Results for point defects in crystals that contain hafnium: substitution energy and distance to the site's neighbours

The following table summarises substitution energy and distance to the site's neighbours for 10 point defects in crystals that contain hafnium. The values were computed in MACE at the MACE-MPA-0 level.

```
crystal     crystal structure                             defect  substitution energy (eV)  mean distance to neighbours (Å)
HfMnBe24                 C2/m         Ge-doped, cell of 26 atoms                     1.065                           2.4892
ZrHfTaSe6                   –   I-doped, sheet, cell of 27 atoms                     0.223                           3.0330
Zr2HfTi2N5                 Cm          C-doped, cell of 30 atoms                     1.349                           2.2384
HfZn2             cubic Laves         Ti-doped, cell of 24 atoms                     0.053                           3.0460
Hf3Ge3N8                 Imm2          C-doped, cell of 28 atoms                     2.672                           2.1099
HfN                 rock salt          P-doped, cell of 32 atoms                     2.527                           2.4077
HfRh3              Cu3Au type         Zr-doped, cell of 32 atoms                     0.278                           2.8074
HfTiSe2S2                   –  Cl-doped, sheet, cell of 36 atoms                    -0.957                           2.6695
HfO2                 P4_2/mnm          C-doped, cell of 24 atoms                     8.414                           2.1301
ZrHf3O8                  Pmm2         In-doped, cell of 24 atoms                     7.619                           2.1487
```

Of the crystals listed, Ti-doped HfZn2 has the largest distance to the site's neighbours, at 3.0460 Å, and C-doped Hf3Ge3N8 the smallest, at 2.1099 Å. Crystals with a larger distance to the site's neighbours tend to have a lower substitution energy, though not without exceptions. The tendency does not hold for I-doped ZrHfTaSe6 compared with Cl-doped HfTiSe2S2. With distance to the site's neighbours values of 3.0330 Å and 2.6695 Å, their substitution energies are 0.223 eV and -0.957 eV, so the substitution energy of I-doped ZrHfTaSe6 is higher. Averaged over the 3 crystals that contain nitrogen, the distance to the site's neighbours is 2.2520 Å. For the remaining crystals the average is 2.6177 Å. Defect energies are given for neutral defects, with atoms exchanged with the pure elements.